**Calculated minimum direct gap and density for crystals that contain chlorine**

Table of minimum direct gap and density for 9 crystals that contain chlorine. The calculations were done in the unnamed code with PBEsol. The column for mean atomic mass is just taken from the formula, no calculation involved.

```
crystal    structure  minimum direct gap (eV)  mean atomic mass (u)  density (g/cm³)
KCl      zinc blende                      4.9                  37.3              1.5
CaCl2           Pnnm                      5.4                  37.0              2.2
KCl        CsCl type                      5.2                  37.3              2.4
RbCl       CsCl type                      5.0                  60.5              3.4
CuCl          P3_121                      2.3                  49.5              4.0
LuCl3           R-3c                      4.8                  70.3              4.4
AgCl       rock salt                      3.0                  71.7              5.9
AgCl       CsCl type                      2.3                  71.7              6.4
TlCl       CsCl type                      1.8                 119.9              7.4
```

The minimum direct gap runs from 1.8 eV for TlCl up to 5.4 eV for CaCl2. Roughly speaking, density runs against minimum direct gap: a larger minimum direct gap mostly goes with a lower density. KCl (CsCl type) and KCl (zinc blende) don't fit this. The minimum direct gap of KCl (CsCl type) is larger (5.2 eV vs. 4.9 eV), but its density of 2.4 g/cm³ is higher than the 1.5 g/cm³ of KCl (zinc blende).